For this exercise, the maximum atomic spin moment and degree of spin polarisation near the Fermi level of 7 crystals that contain oxygen were calculated with WC, using GPAW, and collected in the table below. All crystal structures had been relaxed beforehand with r2SCAN. The column for mean atomic mass did not come from the calculations. It was worked out from the formula. It should be kept in mind that calculations like these do not show whether all of these crystals can be made. Some exist only on paper.

```
crystal	structure	max. spin moment of an atom (μB)	degree of spin polarisation (%)	mean atomic mass (u)
SrLuFe2O5	P4/mmm	3.045	40.35	50.47
Ba2NbFeO6	P4/mmm	3.420	44.62	51.94
FeHO2	Cmcm	3.579	33.61	22.21
VO2	P4_2/mnm	1.005	92.28	27.65
NaNiO2	C2/m	0.727	92.67	28.42
LaTiAl2O6	P-3m1	0.787	93.96	33.67
BiFeO3	R3c	3.619	50.09	62.56
```

The highest degree of spin polarisation near the Fermi level in the table belonged to LaTiAl2O6, at 93.96 %, while FeHO2 had the lowest degree of spin polarisation near the Fermi level, at 33.61 %. As a rule, though not without exceptions, the crystals with the higher degree of spin polarisation near the Fermi level were those with the smaller maximum atomic spin moment. One exception was BiFeO3. Its degree of spin polarisation near the Fermi level of 50.09 % was higher than the 40.35 % of SrLuFe2O5, but its maximum atomic spin moment of 3.619 μB was larger than the 3.045 μB of SrLuFe2O5.